### Densities of states near the Fermi level of crystals that contain selenium

VASP 6.6.1 calculations at the r2SCAN level supplied the densities of states near the Fermi level of the 7 crystals that contain selenium collected here. These calculations start from structures that had already been relaxed with PBEsol. One column stands apart: the mean atomic mass follows from the composition, not from the calculations.

| crystal | structure | mean atomic mass (u) | DOS within 0.2 eV of the Fermi level (states/eV per atom) |
|---|---|---|---|
| Al2SeO2 | I4/mmm | 33 | 0.13 |
| Ti2SeS | Imm2 | 52 | 0.16 |
| Na2Mg2GeSe | Pmm2 | 41 | 0.20 |
| AuBiSe2 | P3m1 | 141 | 0.24 |
| GaCuSeO | R3m | 57 | 0.36 |
| WSiSe5 | I4mm | 87 | 0.39 |
| NiTeSe | P3m1 | 88 | 0.44 |

Of all the crystals listed, NiTeSe has the highest density of states near the Fermi level (0.44 states/eV per atom) and Al2SeO2 the lowest density of states near the Fermi level (0.13 states/eV per atom). As a rule, though not without exceptions, the density of states near the Fermi level is higher where the mean atomic mass is higher. AuBiSe2 and WSiSe5 do not fit the pattern. The mean atomic mass of AuBiSe2, 141 u, is higher than that of WSiSe5, 87 u, but its density of states near the Fermi level is lower: 0.24 states/eV per atom versus 0.39 states/eV per atom.